Computed Fermi velocities of selected crystals of two elements

The table lists the Fermi velocities of 8 crystals of two elements, calculated with r2SCAN+rVV10 in VASP. The crystal structures had been relaxed with PBE before these calculations. Unlike the other columns, the mean atomic mass is not calculated but taken from the formula.

\begin{tabular}{lrrr}
\hline
crystal & structure & mean Fermi velocity (×10⁵ m/s) & mean atomic mass (u) \\
\hline
TiSn & P-3m1 & 3.075 & 83.29 \\
CoB & Cmcm & 3.275 & 34.87 \\
GaCo & CsCl type & 2.637 & 64.33 \\
AlRu3 & Immm & 3.226 & 82.55 \\
ZrIr & CsCl type & 6.138 & 141.72 \\
Hf2Si & R-3m & 3.264 & 128.35 \\
Ir2P & antifluorite & 10.829 & 138.47 \\
CrSb & NiAs type & 5.045 & 86.88 \\
\hline
\end{tabular}

Ir2P has the highest Fermi velocity (10.829 ×10⁵ m/s) and GaCo the lowest (2.637 ×10⁵ m/s). For most crystals in the table, a higher mean atomic mass corresponds to a higher Fermi velocity. The trend is broken by TiSn and CoB. With 83.29 u, TiSn has a higher mean atomic mass than CoB with 34.87 u, but the Fermi velocity of TiSn (3.075 ×10⁵ m/s) is lower than that of CoB (3.275 ×10⁵ m/s).